To get a feel for how such data can be read, we start from a table of 8 crystals of space group Cmcm. Their band gaps were calculated with DD-RSH-CAM in VASP. It is important to know that the atomic positions and cell shapes came from an earlier relaxation with HSE06. The mean atomic mass in the table is not a result of the calculations. It follows directly from the chemical formula.

| crystal | mean atomic mass (u) | band gap (eV) |
|---|---|---|
| LiBF4 | 15.62 | 16.47 |
| InBr | 97.36 | 1.94 |
| InCl | 75.13 | 2.39 |
| MgGeO3 | 28.99 | 6.40 |
| NaBF4 | 18.30 | 16.07 |
| AgBF4 | 32.45 | 9.85 |
| MgSnO3 | 38.20 | 5.15 |
| InI | 120.86 | 2.02 |

If we sort the table by band gap, LiBF4 comes out on top with 16.47 eV, and InBr sits at the bottom with 1.94 eV. In most cases, the crystal with the larger band gap of a pair is also the one whose mean atomic mass is lower, so one property tends to fall as the other rises.

We should not expect the rule to hold for every pair. For AgBF4 and MgGeO3, the band gap values are 9.85 eV and 6.40 eV, so AgBF4 has the larger one, but the mean atomic mass values are 32.45 u and 28.99 u, and the mean atomic mass of AgBF4 is higher. It can also help to split the table into groups. The 3 crystals that contain boron have a mean band gap of 14.13 eV, while the rest have a mean of 3.58 eV. Going down a group of the periodic table does not give a steady trend in the band gap here, as the series InCl 2.39 eV, InBr 1.94 eV, InI 2.02 eV shows.